**Minimum direct gaps of selected crystals of three elements**

The table lists the minimum direct gaps of 14 crystals of three elements, calculated with PBE+rVV10L in VASP. All structures were first relaxed using PBEsol. The mean atomic mass is fixed by the formula and is not an output of the calculations.

```
crystal          mean atomic mass (u)  minimum direct gap (eV)
CsCu2Cl3 (Cmcm)                    61                      1.9
Ga2InN3 (C222)                     49                      0.7
BaLiBi (P-6m2)                    118                      0.3
ScNbO4 (Pmn2_1)                    34                      2.7
Li3PO4 (I4/mmm)                    14                      3.4
Si3Ge3N8 (Pm)                      30                      3.3
CsCu2Br3 (Cmcm)                    83                      1.7
Hf3SnO8 (P-4m2)                    65                      2.6
Ru2SiGe (P2_1)                     76                      0.3
CdSnO3 (R-3)                       56                      1.3
TlAg2I3 (Cmcm)                    133                      2.1
CsAgO (I4/mmm)                     86                      1.4
Mg3ZnO4 (R-3m)                     25                      3.3
Ge2N2O (Cmc2_1)                    38                      2.8
```

There is a general tendency for the mean atomic mass to decrease as the minimum direct gap increases. Compare TlAg2I3 with Ga2InN3: the minimum direct gap is 2.1 eV and 0.7 eV respectively, so TlAg2I3 has the larger minimum direct gap, yet its mean atomic mass is higher (133 u against 49 u). For the 7 crystals that contain oxygen, the mean minimum direct gap is 2.5 eV. The remaining crystals give 1.5 eV.